# Work function and density of states near the Fermi level calculated for films that contain silicon

The table lists the work function and density of states near the Fermi level of 7 films that contain silicon, calculated with PBEsol in VASP. Before these calculations, all structures had been relaxed with LDA.

| crystal | crystal structure | film | work function (eV) | DOS within 0.2 eV of the Fermi level (states/eV per atom) |
|---|---|---|---|---|
| ScCoSi(010) | Pnma | 3.9 Å | 3.5 | 0.9 |
| VSi2(001) | Fddd | 10.4 Å | 4.2 | 0.8 |
| TaSi2(0001) | P6_222 | 10.9 Å | 4.2 | 0.7 |
| TiSi(010) | Pnma | 7.2 Å | 4.0 | 0.7 |
| NiSiAs(110) | half-Heusler | 9.9 Å | 4.8 | 0.5 |
| WMoSi4(100) | C2/m | 11.7 Å | 4.5 | 0.4 |
| NiPtSi2(110) | Pmc2_1 | 8.8 Å | 4.8 | 0.4 |

In general, the density of states near the Fermi level is lower where the work function is larger. VSi2(001) does not follow this tendency: its work function is larger than that of TiSi(010) (4.2 eV compared with 4.0 eV), yet its density of states near the Fermi level is higher (0.8 states/eV per atom compared with 0.7 states/eV per atom).